Computed band gap and formation energy for a set of crystals that contain oxygen

For 7 crystals that contain oxygen, the band gap and formation energy were determined by calculation. The method was WC and the code was SIESTA 5.4.2.

```json
[
  {"crystal": "TiO (P-62m)", "band gap (eV)": 0.0, "formation energy (eV/atom)": -2.79},
  {"crystal": "Sn6O (P-31m)", "band gap (eV)": 0.0, "formation energy (eV/atom)": -0.18},
  {"crystal": "Ca2LiRuO6 (I4/m)", "band gap (eV)": 0.0, "formation energy (eV/atom)": -2.03},
  {"crystal": "RbO (P-62m)", "band gap (eV)": 2.0, "formation energy (eV/atom)": -1.19},
  {"crystal": "TaAlO4 (Pbcn)", "band gap (eV)": 3.2, "formation energy (eV/atom)": -3.08},
  {"crystal": "KYO2 (R-3m)", "band gap (eV)": 4.0, "formation energy (eV/atom)": -2.98},
  {"crystal": "MgO (rock salt)", "band gap (eV)": 4.4, "formation energy (eV/atom)": -2.88}
]
```

In broad terms, the formation energy tends to be lower where the band gap is larger. One exception is RbO relative to TiO. The band gap is 2.0 eV for RbO and 0.0 eV for TiO, but the formation energy of RbO, -1.19 eV/atom, is higher than the -2.79 eV/atom of TiO.